### The calculated minimum direct gaps of a set of crystals that contain sulfur

Using PBEsol in GPAW, we calculated the minimum direct gaps of 10 crystals that contain sulfur, and the results are collected in the table below. The structures used here come from an earlier relaxation with r2SCAN, a different method from the one used for the values. The mean atomic mass needs no calculation of this kind, as it follows from the formula alone. These results do not reveal whether each crystal can be produced in practice. A few of them exist only on paper.

```
crystal              minimum direct gap (eV)  mean atomic mass (u)
MgS (wurtzite)                          3.21                  28.2
Ba2Li2CS (P-6m2)                        0.53                  55.4
BaTiS3 (P3m1)                           0.79                  56.3
VCu3Se2S2 (Cmm2)                        1.24                  58.0
Sr2SnS4 (Ama2)                          2.48                  60.3
AlGaIn6S8 (Amm2)                        0.79                  65.1
Zn2Cd2Te2SeS (Pmm2)                     0.41                  90.2
Cd2HgSeS2 (Imm2)                        0.19                  94.8
Pb3Se2S (C2/m)                          0.35                 135.3
Pb3Te2S (I4/mmm)                        0.26                 151.5
```

On the whole, crystals with a larger minimum direct gap have a lower mean atomic mass, though the rule is not strict. The trend is not without exceptions. The minimum direct gap of Sr2SnS4 is larger than that of Ba2Li2CS, 2.48 eV compared with 0.53 eV, but the mean atomic mass of Sr2SnS4 is higher: 60.3 u against 55.4 u. For minimum direct gap, MgS sits at the upper end of the table with 3.21 eV and Cd2HgSeS2 at the lower end with 0.19 eV.